Results for crystals that contain aluminium: band gaps

For 10 crystals that contain aluminium, the band gaps were calculated with r2SCAN+D3(BJ) in GPAW 26.7.0. The results are given below. The crystal structures were relaxed with HSE06 before these calculations. The column for mean atomic mass is derived from the formula of each crystal and involves no calculation.

| crystal | mean atomic mass (u) | band gap (eV) |
|---|---|---|
| LaLuAl2O6 (P-3m1) | 46 | 3.99 |
| Na2AlBSe4 (I-4) | 50 | 3.37 |
| AlAgS2 (I-42d) | 50 | 2.46 |
| AlAgS2 (P3m1) | 50 | 2.29 |
| Al2GaAg3S6 (P31m) | 53 | 1.89 |
| Al2AgAuS4 (I-4) | 61 | 1.81 |
| AlAg2BSe4 (I-4) | 71 | 1.78 |
| AlGa2Ag3S6 (P31m) | 57 | 1.48 |
| AlAuS2 (I-42d) | 72 | 1.29 |
| AlAu2BSe4 (I-4) | 93 | 0.73 |

In general, a larger band gap goes with a lower mean atomic mass in this table. Compare Al2AgAuS4 and AlGa2Ag3S6: the band gap is 1.81 eV for Al2AgAuS4 and 1.48 eV for AlGa2Ag3S6, so Al2AgAuS4 has the larger band gap. Its mean atomic mass is nevertheless higher, at 61 u against 57 u. Of the crystals in the table, LaLuAl2O6 has the largest band gap, at 3.99 eV, and AlAu2BSe4 has the smallest band gap, at 0.73 eV.